Calculated minimum direct gap, mean nearest-neighbour distance and effective hole mass of crystals of three elements

In this section we turn to 16 crystals of three elements, whose minimum direct gap, mean nearest-neighbour distance and effective hole mass were calculated with r2SCAN+D3(BJ) using VASP and are set out in the table below.

```
crystal           minimum direct gap (eV)  mean nearest-neighbour distance (Å)  hole mass (mₑ)
Mo4Se5S3 (Cm)                        1.58                               2.4517            0.85
Hf3Se2S4 (P-1)                       1.69                               2.5587            0.75
Al8Se5S3 (P3m1)                      2.71                               2.3900            0.58
In2SeS (P3m1)                        1.03                               2.5829            0.29
In4SeS3 (P-3m1)                      1.17                               2.5516            0.32
Cd2SO4 (P2/c)                        2.90                               1.7146            0.55
AlInP2 (P-4m2)                       2.14                               2.4139            0.29
Ga2TeSe (Cm)                         1.41                               2.4836            0.44
ScInTe3 (P3m1)                       0.82                               2.8060            0.61
ZrHfSe4 (C2/m)                       0.69                               2.6669            0.32
BiSbTe3 (C2/m)                       0.43                               3.0424            0.12
ScSbSe3 (R3m)                        1.12                               2.7153            0.69
Hg2TeO3 (Pma2)                       2.72                               1.9884            0.80
WMoS4 (Pmmn)                         1.68                               2.3999            0.69
Bi5SbTe9 (Cm)                        0.62                               3.0755            0.19
As2TeS2 (I4_1md)                     1.67                               2.3565            1.16
```

The mean nearest-neighbour distance broadly moves against the minimum direct gap, so that crystals whose minimum direct gap is larger tend to have a mean nearest-neighbour distance that is smaller. The tendency does not hold everywhere. Compared with Mo4Se5S3, Hf3Se2S4 has the larger minimum direct gap (1.69 eV against 1.58 eV) but a mean nearest-neighbour distance that is larger, 2.5587 Å against 2.4517 Å. The mean nearest-neighbour distances range from 1.7146 Å for Cd2SO4 up to 3.0755 Å for Bi5SbTe9.